# Results on change in volume per atom, distance to the site's neighbours and substitution energy for point defects in crystals that contain molybdenum

For 11 point defects in crystals that contain molybdenum, the change in volume per atom, distance to the site's neighbours and substitution energy have been calculated with PBE+D3(BJ), using VASP. The results are collected in the table below.

| crystal | crystal structure | defect | change in volume (%) | mean distance to neighbours (Å) | substitution energy (eV) |
|---|---|---|---|---|---|
| WMoSe2S2 | P-3m1 | Nb-doped, cell of 36 atoms | 0.05 | 2.503 | -0.9 |
| NbMoSe4 | P-6m2 | Ta-doped, cell of 24 atoms | 0.47 | 2.572 | -0.5 |
| MoSnS4 | Pmmn | Br-doped, cell of 24 atoms | 3.43 | 2.783 | -0.3 |
| TaMoS4 | P-6m2 | V-doped, −1.2% biaxial strain in the (0001) plane, cell of 24 atoms | -0.62 | 2.355 | 0.2 |
| ReMoS4 | C2/m | Se-doped, cell of 24 atoms | 1.29 | 2.536 | 0.4 |
| ZrMoTeS3 | P3m1 | V-doped, cell of 24 atoms | -1.97 | 2.390 | 0.9 |
| Mo2Se3S | P-6m2 | Cl-doped, cell of 36 atoms | 0.54 | 2.529 | 1.3 |
| TaMoSe2S2 | R3m | Sb-doped, cell of 24 atoms | 0.24 | 2.756 | 1.6 |
| WMoS4 | R3m | Sb-doped, cell of 24 atoms | 2.45 | 2.757 | 2.5 |
| ReWMo2S8 | Pmm2 | Fe-doped, cell of 24 atoms | -1.02 | 2.339 | 2.7 |
| MoSe2 | P6_3/mmc | Bi-doped, +3% biaxial strain in the (0001) plane, cell of 24 atoms | 0.08 | 2.766 | 4.6 |

Crystals with a larger distance to the site's neighbours tend to have a larger change in volume per atom as well, although the relation is not strict. The comparison of Bi-doped MoSe2 with Se-doped ReMoS4 runs against this tendency. Although the distance to the site's neighbours of Bi-doped MoSe2 is larger, at 2.766 Å compared with 2.536 Å, its change in volume per atom of 0.08 % is smaller than the 1.29 % of Se-doped ReMoS4. The values of distance to the site's neighbours are bounded by those of Br-doped MoSnS4 and Fe-doped ReWMo2S8, at 2.783 Å and 2.339 Å respectively. An almost identical distance to the site's neighbours, 2.757 Å for Sb-doped WMoS4 and 2.766 Å for Bi-doped MoSe2, does not lead to a similar change in volume per atom. The values are 2.45 % and 0.08 %.

The energies listed are for neutral defects, the atoms being exchanged with the pure elements.